This table covers 20 crystals that contain scandium. Its columns give the band gaps, computed with WC using Quantum ESPRESSO. The atoms were not relaxed in these runs. That step had been done before, with PBE. The mean atomic mass is given by the composition. The calculations do not produce it.

| crystal | band gap (eV) | mean atomic mass (u) |
|---|---|---|
| ScInN2 (C2) | 1.1 | 47 |
| ScInN2 (P4/mmm) | 0.3 | 47 |
| YScTa2O8 (C2) | 3.8 | 52 |
| La3ScO6 (Cm) | 3.0 | 56 |
| ScN (rock salt) | 0.0 | 29 |
| ScBi3O6 (R3) | 2.3 | 77 |
| Sc2GaInO6 (P-3m1) | 1.9 | 37 |
| Ba2ScBiO6 (P4/mmm) | 0.0 | 62 |
| La2ScAlO6 (P4/mmm) | 2.9 | 45 |
| Y2Sc2InN5 (I4/mmm) | 0.3 | 45 |
| ScBiSb2Te3Se3 (Pm) | 0.8 | 112 |
| La2YScO6 (P3m1) | 3.2 | 51 |
| ScInO3 (P6_3/mmc) | 1.9 | 42 |
| Sc2GaInN4 (Fmmm) | 1.4 | 41 |
| ScRuP (P-62m) | 0.0 | 59 |
| LaSc2N3 (P-3m1) | 0.0 | 45 |
| YScAl2O6 (I-42m) | 3.0 | 28 |
| Sc7InN8 (C2/m) | 0.4 | 34 |
| ScHf3 (P6_3/mmc) | 0.0 | 145 |
| ScGa3N4 (Pm-3m) | 0.0 | 39 |

Now split the table. 9 crystals contain oxygen. Their mean band gap is 2.4 eV. The others average 0.4 eV. Sorting by mean atomic mass does not sort the band gap. The two look unrelated in this set of crystals.

We should keep in mind that not all of these crystals may be makeable. Calculations of this kind cannot show that. Some exist only on paper.